# The formation energy and volume per atom of crystals that contain germanium compared

In the table that follows, each of 10 crystals that contain germanium is listed with its formation energy and volume per atom, as calculated in GPAW 26.7.0 with WC.

```
crystal     structure  formation energy (eV/atom)  volume per atom (Å³)
GeSn2C           P3m1                        0.63                21.738
MnCo2Ge       Heusler                       −0.26                11.437
WMoGe4         P4/mmm                       −0.13                14.984
GeSnO4          P-4m2                       −1.47                10.601
SiGe             Imm2                        0.12                22.667
HfZn2GeO6          R3                       −2.12                10.542
ZrCo6Ge6       P6/mmm                       −0.41                12.886
SiGe6O8         F-43m                       −1.50                15.819
Cd2Ge2AsP3         C2                       −0.09                22.844
Fe2CoGe         F-43m                       −0.19                11.320
```

The formation energy is highest for GeSn2C, at 0.63 eV/atom, and lowest for HfZn2GeO6, at −2.12 eV/atom. If we order the crystals by formation energy, the volume per atom mostly increases along the list, so a higher formation energy tends to come with a larger volume per atom. One exception is Fe2CoGe compared with SiGe6O8. Its formation energy of −0.19 eV/atom exceeds the −1.50 eV/atom of SiGe6O8, while its volume per atom of 11.320 Å³ is smaller than the 15.819 Å³ of SiGe6O8. Among the crystals, 3 contain oxygen. Their mean formation energy is −1.70 eV/atom, against −0.05 eV/atom for the others.